The density of states near the Fermi level and degree of spin polarisation near the Fermi level of 8 crystals of space group P6_3/mmc were calculated with LDA in GPAW 26.7.0, and the results are collected in the following table. Before these calculations, the structures were relaxed with PBEsol, a different method. The mean atomic mass in the table is not a result of the calculations but follows directly from the formula.

| crystal | DOS within 0.2 eV of the Fermi level (states/eV per atom) | degree of spin polarisation (%) | mean atomic mass (u) |
|---|---|---|---|
| Mn3Ge | 1.5 | 52.75 | 59.4 |
| MnNi2Sb | 0.7 | 10.67 | 73.5 |
| CrCoGe | 1.3 | 36.57 | 61.2 |
| BaFeO3 | 0.3 | 99.30 | 48.2 |
| BaVS3 | 0.7 | 80.31 | 56.9 |
| CoNi3 | 1.5 | 78.35 | 58.8 |
| CrNiGe | 0.8 | 3.09 | 61.1 |
| CsTiBr3 | 0.6 | 74.59 | 84.1 |

Of all the crystals in the table, BaFeO3 has the highest degree of spin polarisation near the Fermi level, 99.30 %, and CrNiGe the lowest, 3.09 %. The mean atomic mass and the degree of spin polarisation near the Fermi level tend to move in opposite directions: where the mean atomic mass is higher, the degree of spin polarisation near the Fermi level is usually lower. A case that runs against it is CsTiBr3, whose mean atomic mass of 84.1 u exceeds the 61.1 u of CrNiGe, while its degree of spin polarisation near the Fermi level of 74.59 % is higher than the value for CrNiGe, 3.09 %. For the 3 crystals that contain nickel, the degree of spin polarisation near the Fermi level averages 30.70 %, whereas the remaining crystals have a mean of 68.70 %.